Crystals of three elements: computed formation energy, mean nearest-neighbour distance and density

The table lists the formation energy, mean nearest-neighbour distance and density of 18 crystals of three elements, which we calculate with MACE-MPA-0+D3(BJ) in MACE 0.3.16. The mean atomic mass does not come from the calculations. It follows from the formula.

| crystal | structure | formation energy (eV/atom) | mean nearest-neighbour distance (Å) | density (g/cm³) | mean atomic mass (u) |
|---|---|---|---|---|---|
| In4AsP3 | R3m | -0.176 | 2.57 | 4.896 | 78.4 |
| Hf2TeSe3 | P2_1/m | -1.232 | 2.70 | 7.816 | 120.2 |
| Ga2HgTe4 | I-4 | -0.262 | 2.67 | 6.364 | 121.5 |
| ZnSnO3 | Amm2 | -1.483 | 1.99 | 4.569 | 46.4 |
| ZrSi2O6 | C222 | -2.999 | 1.66 | 2.603 | 27.0 |
| AlB7As8 | Fmm2 | 0.513 | 1.96 | 3.792 | 43.9 |
| HfSn2Se6 | C2/m | -0.702 | 2.70 | 6.478 | 98.9 |
| Si2GeC3 | P3m1 | -0.080 | 1.90 | 4.178 | 27.5 |
| Mo2SeS3 | P2_1/m | -0.914 | 2.43 | 5.537 | 61.2 |
| Al3InAs4 | Cc | -0.349 | 2.47 | 4.284 | 61.9 |
| LiScO2 | I4_1/amd | -3.237 | 2.11 | 3.432 | 21.0 |
| AlGaSe3 | C2/m | -0.684 | 2.44 | 5.014 | 66.7 |
| Cd2P2O7 | C2/m | -2.115 | 1.67 | 4.732 | 36.3 |
| Lu2Si2O7 | C2/m | -3.523 | 1.74 | 6.245 | 47.1 |
| AlNO4 | P3_121 | -1.164 | 1.45 | 2.897 | 17.5 |
| InP3O9 | Cc | -2.278 | 1.57 | 3.343 | 27.1 |
| Ce3SnO8 | C2/m | -3.149 | 2.27 | 7.189 | 55.6 |
| MgZn2O3 | Cm | -2.001 | 1.98 | 4.667 | 33.8 |

In most cases a larger mean nearest-neighbour distance comes with a higher mean atomic mass. A case that does not fit is the comparison of LiScO2 (mean nearest-neighbour distance 2.11 Å, mean atomic mass 21.0 u) with Cd2P2O7 (mean nearest-neighbour distance 1.67 Å, mean atomic mass 36.3 u), where the larger mean nearest-neighbour distance is accompanied by a lower mean atomic mass.